**Films with (0001) faces: density of states near the Fermi level and work function**

The table below gives the density of states near the Fermi level and work function of 15 films with (0001) faces, as calculated with PBEsol in SIESTA. All structures used here were first relaxed with PBE.

```
crystal        crystal structure                     film  DOS within 0.2 eV of the Fermi level (states/eV per atom)  work function (eV)
Ti(0001)                     hcp                    4.6 Å                                                        2.0                 3.8
Fe3Ni2(0001)                   –   8 Å, Fe at the surface                                                        1.4                 3.4
Rh3W(0001)              P6_3/mmc                    4.4 Å                                                        1.4                 5.1
FeCo2(0001)            CdI2 type                   18.5 Å                                                        1.2                 4.8
Fe3Re(0001)             P6_3/mmc                    8.1 Å                                                        1.2                 5.0
Fe2Ni2W(0001)                  –    8 Å, W at the surface                                                        1.2                 3.1
Co(0001)                     hcp                   10.1 Å                                                        1.0                 4.9
Fe2O3(0001)                 R-3c                    8.9 Å                                                        0.8                 3.8
Pb(0001)                       –  15 Å, Pb at the surface                                                        0.7                 3.6
Cd2Pb3(0001)                   –  15 Å, Cd at the surface                                                        0.7                 3.9
Sn2Pb3(0001)                   –  15 Å, Sn at the surface                                                        0.6                 3.9
Ge2Pb3(0001)                   –  15 Å, Ge at the surface                                                        0.6                 4.4
Al(0001)                P6_3/mmc                   11.7 Å                                                        0.4                 4.0
In3Ni2(0001)               P-3m1                   21.5 Å                                                        0.4                 4.1
Ga3Ni2(0001)               P-3m1                   14.8 Å                                                        0.3                 4.4
```

No clear relation between the work function and the density of states near the Fermi level can be discerned in this table. A mean work function of 3.8 eV is found for the 4 crystals that contain nickel, and one of 4.3 eV for all other crystals in the table. The values of work function lie between 3.1 eV, found for Fe2Ni2W(0001), and 5.1 eV, found for Rh3W(0001).